Density of states near the Fermi level and maximum atomic spin moment of crystals that contain nickel

For 13 crystals that contain nickel, this entry gives density of states near the Fermi level and maximum atomic spin moment as obtained from PBE calculations in Quantum ESPRESSO. Only the formula is needed for the mean atomic mass, which is therefore not a result of the calculations.

```
crystal	structure	DOS within 0.2 eV of the Fermi level (states/eV per atom)	max. spin moment of an atom (μB)	mean atomic mass (u)
TiTaNi4	F-43m	1.34	0.28	77
NiCu2Ru	Cm	1.16	0.32	72
FeCoNiRe	Pmmm	1.32	0.56	90
NiRh2Sn	Heusler	1.29	0.66	96
NiPt2Rh	P3m1	1.66	0.97	138
Co3Ni2Ag	P-3m1	1.16	1.83	67
CoNi2Pt	R3m	1.30	1.92	93
MgZnFeNi	Pmm2	0.58	2.66	51
Fe2NiPt	P2/m	0.88	2.87	91
Fe2Co2Ni3Pt	Pmm2	0.74	2.98	75
Fe2NiPt3	P2/m	0.95	3.08	126
FeNi6Pt	Fm-3m	1.19	3.08	75
FeNiF4	Cmmm	0.70	3.46	32
```

Between TiTaNi4, at 0.28 μB, and FeNiF4, at 3.46 μB, lie all other maximum atomic spin moments of the table. Crystals with a higher density of states near the Fermi level tend to have a smaller maximum atomic spin moment.

CoNi2Pt runs against this tendency: its density of states near the Fermi level of 1.30 states/eV per atom is higher than that of NiCu2Ru (1.16 states/eV per atom), yet its maximum atomic spin moment, 1.92 μB, is larger than the 0.32 μB of NiCu2Ru. A further exception is Fe2NiPt3: its density of states near the Fermi level of 0.95 states/eV per atom is higher than the 0.58 states/eV per atom of MgZnFeNi, yet its maximum atomic spin moment of 3.08 μB is larger than that of MgZnFeNi (2.66 μB). Averaged over the 7 crystals that contain iron, the maximum atomic spin moment is 2.67 μB, against 1.00 μB for the rest.